The mean nearest-neighbour distance, effective electron mass and minimum direct gap of crystals that contain mercury

Each row of the table is one of 16 crystals that contain mercury. The columns give the mean nearest-neighbour distance, effective electron mass and minimum direct gap from PBEsol calculations. GPAW 26.7.0 was used for all of them.

| crystal | structure | mean nearest-neighbour distance (Å) | electron mass (mₑ) | minimum direct gap (eV) |
|---|---|---|---|---|
| MgCdHgS3 | P3m1 | 2.4893 | 0.106 | 0.739 |
| TiHgB2O6 | R-3 | 1.5382 | 1.069 | 2.543 |
| MgHgS2 | P3m1 | 2.4800 | 0.116 | 0.797 |
| MgHgHF3 | Cmcm | 1.8384 | 0.665 | 3.200 |
| RbKHg2F6 | P4/mmm | 2.4507 | 0.348 | 2.493 |
| Zn2BeHg3S6 | Cm | 2.3055 | 0.093 | 0.535 |
| Ag2HgI4 | P-42m | 2.8017 | 0.201 | 1.022 |
| Cs2HgCl4 | P2_1 | 2.7565 | 0.627 | 2.994 |
| Zn3HgSe4 | Cm | 2.4652 | 0.056 | 0.495 |
| Zn3HgTe2Se2 | Pmm2 | 2.5342 | 0.043 | 0.306 |
| Be3HgSe2S2 | Pmm2 | 2.2107 | 0.253 | 1.511 |
| MgHgSe2 | P3m1 | 2.6019 | 0.048 | 0.318 |
| Zn2HgS3 | I2_12_12_1 | 2.3919 | 0.099 | 0.713 |
| Rb2HgF4 | I4/mmm | 2.3786 | 0.620 | 3.473 |
| Mg4HgTe5 | I-4 | 2.7872 | 0.155 | 1.680 |
| BaHgF4 | R-3m | 2.4445 | 0.562 | 2.538 |

A larger effective electron mass usually means a larger minimum direct gap in this table. The link is a tendency, not an exact one. TiHgB2O6 and Rb2HgF4 do not fit the tendency. TiHgB2O6 has a larger effective electron mass (1.069 mₑ, against 0.620 mₑ for Rb2HgF4). Its minimum direct gap is smaller all the same (2.543 eV, against 3.473 eV). The 4 crystals that contain fluorine have a mean minimum direct gap of 2.926 eV. The others have a mean of 1.138 eV.